# Calculated elastic constant C12, elastic constant C11 and Young's modulus of crystals of three elements

The table lists the elastic constant C12, elastic constant C11 and Young's modulus of 16 crystals of three elements, calculated with MACE-MPA-0 in MACE.

```
crystal                C12 (GPa)  C11 (GPa)  Young's modulus (GPa)
NbV3C4 (P4/mmm)            259.7      550.4                    466
NbRuSi (half-Heusler)      194.8      336.5                    230
TiIrO3 (R3c)               188.2      341.2                    172
TiFeP (half-Heusler)       167.6      248.0                    119
FePdB2 (I-4m2)             161.9      277.6                    182
InNi6As (P4/mmm)           141.1      232.1                    181
MgIr2O4 (spinel)           130.8      149.7                     14
HgPd3C (Pm-3m)             108.5      184.4                     93
CoPtSn4 (P4/mmm)            73.3      123.1                     81
LiGdAl3 (I4mm)              49.7      101.8                     92
Ga5As2P3 (R3m)              49.5      134.9                    102
Si3Ge2Sn (P3m1)             48.9      115.1                     83
LiZnP (half-Heusler)        42.3      126.7                    110
SiGePb (P3m1)               39.0       75.1                     44
Hg2SeS (P3m1)               35.8       59.3                     35
MgGa2Sb2 (R-3m)             26.9       66.7                     41
```

The Young's modulus ranges from 14 GPa for MgIr2O4 to 466 GPa for NbV3C4. Crystals with a higher elastic constant C11 mostly have a higher Young's modulus. An exception: MgIr2O4 has a higher elastic constant C11 than LiGdAl3 (149.7 GPa against 101.8 GPa), and still its Young's modulus of 14 GPa is lower than that of LiGdAl3, 92 GPa.